Calculated defect formation energy and outward shift of the neighbours of silver vacancies

For 9 silver vacancies, the table gives defect formation energy and outward shift of the neighbours. The values come from PBEsol calculations that I run in VASP.

| crystal | crystal structure | defect | defect formation energy (eV) | mean outward shift of neighbours (Å) |
|---|---|---|---|---|
| Cu3Ag | Cu3Au type | Ag vacancy, cell of 31 atoms | 1.29 | -0.07 |
| MgZnAg6 | P4/mmm | Ag vacancy (next to 8 Ag and 4 Zn), cell of 31 atoms | 0.78 | -0.05 |
| InAg3 | Cu3Au type | Ag vacancy, cell of 31 atoms | 0.59 | -0.04 |
| Ag3Pt | Cu3Au type | Ag vacancy, cell of 31 atoms | 1.35 | -0.04 |
| LiAg3 | P6_3/mmc | Ag vacancy, cell of 23 atoms | 0.94 | -0.03 |
| Ag | hcp | Ag vacancy, cell of 35 atoms | 1.02 | -0.03 |
| YAgAu4 | F-43m | Ag vacancy, cell of 23 atoms | 0.73 | 0.00 |
| MgAg6Cl8 | Fm-3m | Ag vacancy, cell of 29 atoms | 0.15 | 0.06 |
| AgCl | rock salt | Ag vacancy, cell of 31 atoms | 0.10 | 0.08 |

The outward shift of the neighbours is largest for the Ag vacancy in AgCl, at 0.08 Å, and smallest for the Ag vacancy in Cu3Ag, at -0.07 Å. I see a tendency for the outward shift of the neighbours to be smaller in crystals whose defect formation energy is higher. Compare the Ag vacancy in LiAg3 with the Ag vacancy in InAg3. The defect formation energy is 0.94 eV for the Ag vacancy in LiAg3 and 0.59 eV for the Ag vacancy in InAg3. The outward shift of the neighbours is -0.03 Å and -0.04 Å. So the Ag vacancy in LiAg3 has the higher defect formation energy and yet the larger outward shift of the neighbours. I treat the defects as neutral and take their energies for atoms exchanged with the pure elements.